## Computed maximum atomic spin moment and gap between filled and empty levels for a set of point defects in crystals that contain potassium

For 17 point defects in crystals that contain potassium, the maximum atomic spin moment and gap between filled and empty levels were determined by calculation. The method was PBE and the code was CP2K 2026.2. The calculations employ structures relaxed in advance with PBEsol.

| crystal | crystal structure | defect | max. spin moment of an atom (μB) | gap between filled and empty levels (eV) |
|---|---|---|---|---|
| KCl | rock salt | S-doped, cell of 32 atoms | 0.93 | 0.000 |
| K2PdBr4 | P4/mmm | 25% Cu | 0.45 | 0.901 |
| RbKAlAgF6 | F-43m | F vacancy, cell of 39 atoms | 0.68 | 0.380 |
| K2V2MnO7 | P-42_1m | K vacancy, cell of 23 atoms | 4.55 | 0.205 |
| KLaTi2O6 | Pmm2 | N-doped, cell of 40 atoms | 0.78 | 0.413 |
| K3Na3B2S6 | P-1 | B-on-S antisite (site 1 of 3), cell of 28 atoms | 0.52 | 0.740 |
| KAgO | I4/mmm | Co-doped, cell of 36 atoms | 1.76 | 0.498 |
| K4HgAsP | R3m | Ge-doped, cell of 28 atoms | 0.72 | 0.000 |
| KClO3 | R3m | Ba-doped, cell of 35 atoms | 0.17 | 0.000 |
| KLaC4 | C2 | C vacancy (5-fold site), cell of 23 atoms | 1.52 | 0.450 |
| K2TaNbO6 | P4/mmm | O interstitial, cell of 31 atoms | 1.39 | 0.466 |
| KNiPS4 | P4_2/mnm | Ba-doped, cell of 28 atoms | 0.28 | 0.000 |
| K3Sb | Fm-3m | Sb vacancy, cell of 31 atoms | 0.07 | 0.000 |
| K5CuSb2 | R-3m | 25% Pb, +1.2% biaxial strain in the (0001) plane | 0.51 | 0.222 |
| KCrAs2S7 | C2 | Te-doped, cell of 33 atoms | 3.04 | 0.589 |
| K6MnSe4 | P6_3mc | Se vacancy (7-fold site), cell of 43 atoms | 4.76 | 0.000 |
| K2TiF6 | P-3m1 | F interstitial, cell of 28 atoms | 0.38 | 0.911 |

No clear relationship between the gap between filled and empty levels and the maximum atomic spin moment emerges from this table.